What follows is a table of band gaps for 8 crystals of space group P-42_1m, computed with GPAW at the GLLB-SC level. Structural relaxation was done in a separate, earlier step with PBEsol, and the values here were computed on the resulting structures. The mean atomic mass is included for reference and comes from the formula, not from the calculations.

```
crystal,mean atomic mass (u),band gap (eV)
BaSe3,93.56,2.02
AlPO4,20.33,6.57
AlSbO4,35.46,4.70
WO3,57.96,2.79
GeSnO4,42.56,2.90
NbAlO4,30.65,5.15
TaAlO4,45.32,6.09
SnSiO4,35.13,4.40
```

Of all entries, AlPO4 has the largest band gap, at 6.57 eV, while BaSe3 has the smallest band gap, at 2.02 eV. A larger band gap mostly goes together with a lower mean atomic mass in this set, with some exceptions. One departure from this trend is TaAlO4: its band gap of 6.09 eV is larger than that of SnSiO4 (4.40 eV), yet its mean atomic mass, 45.32 u, is higher than the 35.13 u of SnSiO4.